### Crystals that contain arsenic compared by linear thermal expansion coefficient at 300 K, band gap, minimum optical phonon frequency and longitudinal speed of sound

Calculations with PBEsol in VASP gave the linear thermal expansion coefficient at 300 K, band gap, minimum optical phonon frequency and longitudinal speed of sound of the 13 crystals that contain arsenic in this table.

\begin{tabular}{lrrrr}
\hline
crystal & linear thermal expansion at 300 K (×10⁻⁶/K) & band gap (eV) & min. optical phonon at Γ (cm⁻¹) & longitudinal speed of sound (km/s) \\
\hline
NaSnAs (P6\_3mc) & 18.89 & 0.211 & 34 & 3.446 \\
In4SbAs3 (I-42m) & 4.79 & 0.000 & 44 & 3.883 \\
In4As3P (P-43m) & 5.02 & 0.000 & 51 & 4.192 \\
AlIn3As4 (I-42m) & 4.34 & 0.159 & 55 & 4.361 \\
Ga2InAs3 (I-4m2) & 5.97 & 0.000 & 54 & 4.511 \\
In3AsP2 (Imm2) & 4.69 & 0.210 & 55 & 4.516 \\
Al3InAs4 (P-43m) & 4.23 & 1.321 & 66 & 5.199 \\
CaFe2As2 (I4/mmm) & 12.47 & 0.000 & 158 & 5.523 \\
GaAl3As4 (P-4m2) & 4.45 & 1.333 & 73 & 5.538 \\
AlBAs2 (R3m) & 5.21 & 0.345 & 85 & 6.291 \\
Al3As2N (I-4m2) & 4.78 & 0.225 & 79 & 6.403 \\
CoAsS (P2\_13) & 7.65 & 0.839 & 159 & 6.922 \\
B4AsN3 (P-43m) & 3.85 & 0.406 & 365 & 11.627 \\
\hline
\end{tabular}

Where the minimum optical phonon frequency is higher, the longitudinal speed of sound tends to be higher as well. The tendency does not hold for CaFe2As2 against Al3As2N. With a minimum optical phonon frequency of 158 cm⁻¹ against 79 cm⁻¹, CaFe2As2 still has a longitudinal speed of sound of 5.523 km/s, which is lower than the 6.403 km/s of Al3As2N.

B4AsN3 has the highest minimum optical phonon frequency in the table, 365 cm⁻¹. NaSnAs has the lowest minimum optical phonon frequency, 34 cm⁻¹. Those that contain indium, 6 in all, average 54 cm⁻¹ in minimum optical phonon frequency. The remaining crystals average 136 cm⁻¹.